We consider here 7 crystals of two elements, whose volume per atom, formation energy and density of states near the Fermi level were computed with PBE in Quantum ESPRESSO and are listed in the table that follows.

| crystal | structure | volume per atom (Å³) | formation energy (eV/atom) | DOS within 0.2 eV of the Fermi level (states/eV per atom) |
|---|---|---|---|---|
| LaSc3 | Fm-3m | 27.520 | 0.102 | 1.6 |
| Nb3Au | Pm-3n | 17.909 | -0.109 | 1.5 |
| BaRh2 | cubic Laves | 20.795 | -0.090 | 1.3 |
| RhRe | P4/mmm | 14.370 | -0.064 | 0.9 |
| TiMo2 | I4/mmm | 15.826 | -0.152 | 0.8 |
| Hf3C2 | R3m | 15.102 | -0.796 | 0.5 |
| MoP4 | C2/c | 16.428 | -0.363 | 0.1 |

A higher density of states near the Fermi level tends to accompany a higher formation energy in this table. The tendency does not hold for Nb3Au and RhRe. Although the density of states near the Fermi level of Nb3Au is higher (1.5 states/eV per atom as against 0.9 states/eV per atom), its formation energy of -0.109 eV/atom is lower than the -0.064 eV/atom of RhRe. Of the crystals in the table, LaSc3 has the highest formation energy, at 0.102 eV/atom, and Hf3C2 the lowest, at -0.796 eV/atom.